# Calculated maximum shift of a host atom, density of states near the Fermi level, outward shift of the neighbours and defect formation energy of point defects in crystals that contain titanium

Below are 11 point defects in crystals that contain titanium with their maximum shift of a host atom, density of states near the Fermi level, outward shift of the neighbours and defect formation energy. We computed them with r2SCAN, using the unnamed code.

| crystal | crystal structure | defect | max. shift of a host atom (Å) | DOS within 0.4 eV of the Fermi level (states/eV per atom) | mean outward shift of neighbours (Å) | defect formation energy (eV) |
|---|---|---|---|---|---|---|
| ZrTiN2 | P4/mmm | Zr vacancy, cell of 31 atoms | 0.124 | 0.383 | 0.0 | 3.6 |
| Ti3TaSi4 | Pmmm | Ti-on-Si antisite (site 2 of 2), cell of 32 atoms | 0.172 | 0.609 | 0.0 | 0.4 |
| TiNbAl6 | Cmmm | Al vacancy (site 2 of 3), cell of 47 atoms | 0.134 | 0.385 | 0.0 | 2.9 |
| Hf2Ti3CN4 | R-3m | Ti vacancy (site 2 of 2), cell of 39 atoms | 0.093 | 0.346 | 0.1 | 3.5 |
| HfTi2WO8 | Cmm2 | Ti vacancy (site 1 of 2), cell of 23 atoms | 0.348 | 0.000 | 0.2 | 4.8 |
| Zr2TiTe6 | – | Zr-on-Te antisite (next to 2 Ti and 1 Zr), sheet, cell of 27 atoms | 0.423 | 0.528 | 0.3 | 2.7 |
| ZrTi4N5 | I4/m | Ti vacancy, cell of 29 atoms | 0.140 | 0.325 | 0.1 | 2.7 |
| TiTaAl2 | C2/m | Ti vacancy (next to 8 Al, 2 Ta and 2 Ti), cell of 35 atoms | 0.040 | 0.584 | 0.0 | 2.4 |
| Ti3Sn | Cu3Au type | Ti-on-Sn antisite, cell of 32 atoms | 0.077 | 1.300 | −0.1 | 1.6 |
| Zr3TiPt4Si4 | Pm | Zr vacancy (next to 6 Pt, 5 Si and 4 Zr), cell of 23 atoms | 0.133 | 0.469 | 0.0 | 3.9 |
| Ti3CN2 | P-3m1 | N vacancy, cell of 23 atoms | 0.068 | 0.358 | 0.1 | 3.0 |

Where the defect formation energy is higher, the density of states near the Fermi level is usually lower. The Zr vacancy in Zr3TiPt4Si4 is an exception. Its defect formation energy is higher than that of the Ti vacancy in ZrTi4N5 (3.9 eV against 2.7 eV), but its density of states near the Fermi level is higher (0.469 states/eV per atom against 0.325 states/eV per atom).

All defects are neutral, and their energies refer to exchange of atoms with the pure elements.